### Calculated minimum direct gap, ionisation energy and surface energy for films that contain oxygen

In this example, GPAW with local orbitals and PBEsol were used to calculate the minimum direct gap, ionisation energy and surface energy for 8 films that contain oxygen, and the results are collected in the table below.

| crystal | crystal structure | film | minimum direct gap (eV) | ionisation energy (eV) | surface energy (J/m²) |
|---|---|---|---|---|---|
| SiO2(100) | P2_1 | 13.1 Å | 1.698 | 6.107 | 1.804 |
| SnSiO4(010) | Pc | 16.0 Å | 2.832 | 8.078 | 0.686 |
| TiO2(100) | I4_1/amd | 3.8 Å | 2.992 | 7.438 | 0.629 |
| AlCuO2(11-20) | P6_3/mmc | 5.7 Å | 1.601 | 4.775 | 1.628 |
| HfTiO4(010) | P2_1/m | 7.7 Å | 3.752 | 7.469 | 0.595 |
| SiGeO4(010) | Pc | 21.2 Å | 3.097 | 7.697 | 1.577 |
| Nb2O5(010) | Pmmn | 12.9 Å | 2.057 | 5.825 | 0.798 |
| ZrO2(001) | Pnma | 12.9 Å | 3.379 | 7.744 | 1.672 |

One trend stands out: when the minimum direct gap is larger, the ionisation energy is in most cases higher too. Exceptions do occur, such as HfTiO4(010) compared with SnSiO4(010). With 3.752 eV against 2.832 eV, HfTiO4(010) has the larger minimum direct gap, but its ionisation energy (7.469 eV) is lower than that of SnSiO4(010) (8.078 eV). Looking down the column, SnSiO4(010) has the highest ionisation energy in the table (8.078 eV), while AlCuO2(11-20) has the lowest (4.775 eV).